## Films with (001) faces: mean nearest-neighbour distance and density of states near the Fermi level

For 10 films with (001) faces, the mean nearest-neighbour distance and density of states near the Fermi level shown below come from calculations with LDA, run in CP2K.

```
crystal,crystal structure,film,mean nearest-neighbour distance (Å),DOS within 0.2 eV of the Fermi level (states/eV per atom)
VO2(001),rutile,4.2 Å,1.789,0.361
Ti2N(001),rutile,4.5 Å,1.937,1.060
TiN(001),rock salt,10.5 Å,2.043,0.396
ZrN(001),rock salt,11.5 Å,2.215,0.326
CdO(001),rock salt,9.4 Å,2.329,0.174
Ni(001),fcc,3.5 Å,2.345,1.683
Ni3Sn2Bi2(001),C2/m,5.2 Å,2.507,0.652
TiSi2(001),Fddd,6.4 Å,2.508,0.867
InAs(001),–,"14 Å, As at the surface",2.741,0.635
Al(001),fcc,8.1 Å,2.806,0.441
```

No clear pattern links mean nearest-neighbour distance and density of states near the Fermi level among these crystals.